## Bulk modulus and elastic constant C13 calculated for crystals that contain germanium

For each of 8 crystals that contain germanium, the following table gives the bulk modulus and elastic constant C13 as calculated with MACE-MPA-0 in MACE 0.3.16.

```
crystal              bulk modulus (GPa)  C13 (GPa)
Ge9Sn (R3m)                          69       39.2
Co5Si3Ge2 (P4/mmm)                  194      165.4
Nb3Co3SiGe2 (P-6)                   199      178.5
Ti3Ni3Si2Ge (P-62m)                 149      131.8
Ni3RuSi3Ge (R3)                     180      143.7
NiRuSiGe (P4mm)                     184      150.7
Ir8Si7Ge (R3)                       277      201.9
CaSiGe (R3m)                         65       32.7
```

The lowest bulk modulus is found for CaSiGe (65 GPa), the highest bulk modulus for Ir8Si7Ge (277 GPa). Sorting the crystals by elastic constant C13 gives exactly the same order as sorting them by bulk modulus.